Here you find calculated gap between filled and empty levels and defect formation energy for 8 oxygen interstitials in crystals that contain sulfur. The method is PBE+D3(BJ), and the program is VASP 6.6.1.

```
crystal,crystal structure,defect,gap between filled and empty levels (eV),defect formation energy (eV)
Bi2SO5,Aem2,"O interstitial, cell of 33 atoms",2.027,0.9
W2MoS6,Cm,"O interstitial, cell of 28 atoms",0.821,1.9
WMoSe2S2,P-6m2,"O interstitial, cell of 25 atoms",0.714,0.9
MoS2,P6_3/mmc,"O interstitial, cell of 25 atoms",0.700,1.7
Sn4SeS7,Cm,"O interstitial, cell of 25 atoms",0.601,-0.6
ZrSnSeS3,P3m1,"O interstitial, cell of 25 atoms",0.583,-1.8
WS2,P6_3/mmc,"O interstitial, +2% biaxial strain in the (0001) plane, cell of 25 atoms",0.513,0.0
SnSeS,P3m1,"O interstitial, cell of 25 atoms",0.396,-0.7
```

As a rule, a higher defect formation energy comes with a larger gap between filled and empty levels. There may be exceptions. The trend is not strict. For the O interstitial in MoS2 the defect formation energy is 1.7 eV, for the O interstitial in Bi2SO5 it is 0.9 eV. So the O interstitial in MoS2 has the higher defect formation energy. But the gap between filled and empty levels of the O interstitial in MoS2 (0.700 eV) is smaller than that of the O interstitial in Bi2SO5 (2.027 eV). Of the crystals listed, 4 contain selenium. Their gap between filled and empty levels averages 0.574 eV, against 1.015 eV for the others. The defects are neutral. Their energies are for atoms exchanged with the pure elements.